## Table of maximum instantaneous d-shell moment, Sommerfeld coefficient and maximum lasting d-shell moment for crystals of two elements

Using PBEsol+DMFT as implemented in w2dynamics 1.1.5 on the bands of Quantum ESPRESSO 7.5, the maximum instantaneous d-shell moment, Sommerfeld coefficient and maximum lasting d-shell moment of 19 crystals of two elements were calculated. The results are shown below. The crystal structures had been relaxed with PBEsol before these calculations. The calculations assume a paramagnet at 600 K.

```
crystal,structure,max. instantaneous moment of a d shell (μB),Sommerfeld coefficient γ (mJ/(K²·mol of atoms)),max. lasting moment of a d shell (μB)
Co3Pt,Cu3Au type,1.67,15.3,0.90
FeRu7,Fm-3m,2.12,4.0,1.04
AuPd3,Cmmm,0.70,4.4,0.12
NiBr3,R-3c,1.15,2.4,0.29
CoGe2,I4/mcm,1.37,1.3,0.11
Mn3Ge,P6_3/mmc,2.43,19.4,1.56
MoAs,NiAs type,1.74,1.5,0.11
Ti3In,Pm-3n,1.68,3.9,0.25
CoPd,Pmma,1.90,40.1,1.66
CrNi5,Cmmm,2.58,7.4,1.64
NiS,rock salt,1.07,2.1,0.18
Co2Si,P6_3/mmc,1.42,3.4,0.26
TaCo2,cubic Laves,1.48,5.8,0.23
Ni2Pt,CdI2 type,1.06,13.0,0.42
NbN,WC type,1.57,0.1,0.03
AgRu,CsCl type,1.67,4.6,0.47
NiTe,NiAs type,0.98,1.6,0.09
Fe2B,I4/mcm,1.93,11.8,0.86
Co2Ni,I4/mmm,1.63,16.4,0.82
```

At 2.58 μB, the maximum instantaneous d-shell moment of CrNi5 is the largest listed here. The smallest value, 0.70 μB, is that of AuPd3. As a rule, though with some exceptions, the crystals with the larger maximum instantaneous d-shell moments also have the larger maximum lasting d-shell moments.

Not every pair follows the pattern. For MoAs and Ni2Pt, the maximum instantaneous d-shell moments are 1.74 μB and 1.06 μB, so MoAs has the larger maximum instantaneous d-shell moment, yet the maximum lasting d-shell moments are 0.11 μB and 0.42 μB, and the maximum lasting d-shell moment of MoAs is the smaller one. NbN and NiS form a further exception. The maximum instantaneous d-shell moment of NbN is larger (1.57 μB versus 1.07 μB), while its maximum lasting d-shell moment (0.03 μB) is smaller than that of NiS (0.18 μB). With maximum instantaneous d-shell moments of 1.90 μB and 1.93 μB, CoPd and Fe2B are almost alike in this respect, yet their maximum lasting d-shell moments of 1.66 μB and 0.86 μB are clearly apart.